The table below lists the volume per atom, density and formation energy of 10 crystals that contain carbon, calculated with optB88-vdW in SIESTA.

| crystal | volume per atom (Å³) | density (g/cm³) | formation energy (eV/atom) |
|---|---|---|---|
| HfTiCN (P4/mmm) | 11.15 | 9.40 | -1.6398 |
| Zr3CN (R3c) | 15.05 | 6.61 | -1.2668 |
| Zr3PC (R3c) | 18.02 | 5.83 | -0.8774 |
| Ta2NbW3C5 (P1) | 11.73 | 13.72 | -0.3284 |
| Nb3W3C5 (Cm) | 11.83 | 11.36 | -0.3266 |
| TaNbC2 (P-6m2) | 11.71 | 10.56 | -0.3173 |
| HfNbW4C6 (P3m1) | 11.06 | 13.50 | -0.2008 |
| H3Se2C4NO (P-1) | 12.78 | 2.82 | -0.1073 |
| Mn3SnC (P-4m2) | 12.42 | 7.90 | 0.0026 |
| SnPbCO (P3m1) | 20.11 | 7.31 | 0.0065 |

As a rule, the crystals whose volume per atom is larger are those whose density is lower. The tendency is not without exceptions. Not every pair follows the trend, however. SnPbCO has a larger volume per atom than H3Se2C4NO, with 20.11 Å³ compared with 12.78 Å³, but its density of 7.31 g/cm³ is higher than the 2.82 g/cm³ of H3Se2C4NO. Although SnPbCO has the larger volume per atom, it is the denser of the two because its atoms are heavier on average, at 88.48 u against 21.73 u for H3Se2C4NO. Another exception is found for Ta2NbW3C5 and HfTiCN. Although Ta2NbW3C5 has the larger volume per atom, at 11.73 Å³ against 11.15 Å³, its density of 13.72 g/cm³ is higher than the 9.40 g/cm³ obtained for HfTiCN. The higher density of Ta2NbW3C5 compared with HfTiCN, despite its larger volume per atom, follows from its mean atomic mass of 96.94 u, which exceeds the 63.09 u of HfTiCN. No crystal in the table exceeds the volume per atom of SnPbCO, which is 20.11 Å³, and none falls below that of HfNbW4C6, which is 11.06 Å³. The 4 crystals that contain niobium have a mean volume per atom of 11.58 Å³, compared with 14.92 Å³ for the remaining ones.